Calculated values of density and minimum direct gap across crystals of space group R3m

This table summarises the density and minimum direct gap of 16 crystals of space group R3m. Each value comes from a PBEsol calculation run in VASP.

```
crystal       density (g/cm³)  minimum direct gap (eV)
Li2ZnCdP2                 4.2                    0.975
MgScGa3CdO8               5.4                    2.398
Ga4InAsP4                 4.6                    0.820
Na2TeBr3Cl3               3.1                    2.365
Zn4HgTe5                  6.3                    0.417
AlGaIn2N4                 6.0                    0.315
AlGa2InP4                 3.9                    1.241
CsYBr2Cl2                 3.8                    4.054
InAgAsCl                  5.1                    0.174
Al2B3N5                   3.4                    3.535
ZnHg2PbTe4                7.0                    0.266
Mg8Se5S3                  2.9                    2.538
SrHfO2                    6.8                    0.566
KNO3                      2.2                    2.966
Si13Ge                    2.6                    1.353
Zn2Be3Cd2Te7              5.6                    1.285
```

Of the crystals listed, ZnHg2PbTe4 has the highest density (7.0 g/cm³) and KNO3 the lowest (2.2 g/cm³). As a rule, though not in every case, the minimum direct gap is smaller where the density is higher. MgScGa3CdO8 and AlGa2InP4 go against this tendency. MgScGa3CdO8 has the higher density (5.4 g/cm³ against 3.9 g/cm³), yet its minimum direct gap is larger (2.398 eV against 1.241 eV). The 4 crystals that contain zinc have a mean density of 5.8 g/cm³, compared with 4.2 g/cm³ for the rest.